For 17 crystals that contain oxygen the calculated minimum direct gaps are given below. The calculations used HSE06 and were run in VASP 6.6.1. All structures had first been relaxed using r2SCAN. The mean atomic mass column comes from the formulas, not from the calculations.

```
crystal,structure,minimum direct gap (eV),mean atomic mass (u)
HfCdO3,I4/mcm,2.633,67.78
TaPb2BiO6,Pmm2,2.655,90.03
Hf3PbO8,Immm,2.953,72.56
TaNb2BiO10,Amm2,3.033,52.55
BaSrTi2O6,Fm-3m,3.195,41.67
BaTiO3,cubic perovskite,3.278,46.64
TiWO5,C2,3.473,44.53
KBaHfNbO6,F-43m,3.797,54.38
La2MgO4,I4/mmm,3.997,52.30
BaHfTi2O7,Imma,4.069,47.60
BaSrO2,P-6m2,4.315,64.24
HfSiGe2O8,C2/m,4.366,39.99
YVO4,I4_1/a,4.398,33.97
Zr2HfTiO8,C222,4.527,44.73
TaNbIn2O8,P2,5.148,52.62
Mg4ScAlO7,P6_3/mmc,5.156,21.63
CaCdC2O6,R-3,6.368,27.25
```

On the whole, the mean atomic mass falls as the minimum direct gap rises: where the minimum direct gap is larger, the mean atomic mass is mostly lower. Compare TaNbIn2O8 and BaSrTi2O6: minimum direct gap 5.148 eV and 3.195 eV, mean atomic mass 52.62 u and 41.67 u. Here the crystal with the larger minimum direct gap has the higher mean atomic mass, against the trend. With minimum direct gaps of 4.315 eV and 4.398 eV, BaSrO2 and YVO4 are close in minimum direct gap, yet the mean atomic mass is 64.24 u for BaSrO2 and 33.97 u for YVO4.

These results say nothing about whether every one of these crystals can actually be made, and some are known only from calculations.